**Point defects in crystals that contain indium and their maximum shift of a host atom and density of states near the Fermi level**

Using the unnamed code at the PBEsol level, we obtain the maximum shift of a host atom and density of states near the Fermi level for 19 point defects in crystals that contain indium. The table below summarizes them.

| crystal | crystal structure | defect | max. shift of a host atom (Å) | DOS within 0.4 eV of the Fermi level (states/eV per atom) |
|---|---|---|---|---|
| InN | rock salt | N vacancy, cell of 31 atoms | 0.02 | 0.09 |
| In4CuAg | I422 | Ag-on-Cu antisite, cell of 24 atoms | 0.07 | 0.36 |
| Zr3InN2 | P6_3/mmc | Zr vacancy (3-fold site), cell of 35 atoms | 0.10 | 0.42 |
| Y2InCu | P4/mmm | Cu-on-In antisite, cell of 32 atoms | 0.11 | 0.87 |
| In2Ag3Au3 | Pmm2 | Ag vacancy (site 1 of 3), cell of 31 atoms | 0.11 | 0.29 |
| Nb15In | Pm-3m | Nb vacancy (site 4 of 4), cell of 31 atoms | 0.14 | 1.09 |
| ScInCu | P6_3/mmc | Cu vacancy, cell of 35 atoms | 0.18 | 0.71 |
| Ca4In2N | I4_1/amd | N vacancy, cell of 27 atoms | 0.18 | 0.35 |
| In4AgSbSe8 | R3m | Sb-on-In antisite (4-fold site), cell of 28 atoms | 0.23 | 0.10 |
| In7Sb2As5 | Immm | In vacancy (site 3 of 4), cell of 27 atoms | 0.23 | 0.58 |
| In4SbAs2P | Cmmm | P-on-In antisite (next to 2 As, 2 P and 2 Sb), cell of 32 atoms | 0.29 | 0.45 |
| La2InNi2 | P4/mbm | In vacancy, cell of 29 atoms | 0.31 | 0.72 |
| Ga3InSb2As2 | Pmm2 | In interstitial, cell of 33 atoms | 0.32 | 0.19 |
| Ac3In | P6_3/mmc | Ac vacancy, cell of 23 atoms | 0.41 | 1.14 |
| GaIn3Sb2As2 | Pm | Cu interstitial, cell of 33 atoms | 0.47 | 0.39 |
| In2AsN | R3m | In vacancy (3-fold site), cell of 51 atoms | 0.55 | 0.19 |
| In4Te3 | R-3m | O interstitial, cell of 29 atoms | 0.78 | 0.40 |
| Mg2AlIn | P2/m | Al interstitial, cell of 33 atoms | 0.83 | 0.39 |
| In2Ir | antifluorite | In interstitial, cell of 25 atoms | 2.82 | 0.41 |

For the density of states near the Fermi level, the Ac vacancy in Ac3In marks the upper end of the table at 1.14 states/eV per atom, and the N vacancy in InN marks the lower end at 0.09 states/eV per atom. The density of states near the Fermi level does not follow the maximum shift of a host atom in any evident way here. For the 4 crystals that contain nitrogen, the density of states near the Fermi level averages 0.26 states/eV per atom. The remaining crystals average 0.54 states/eV per atom.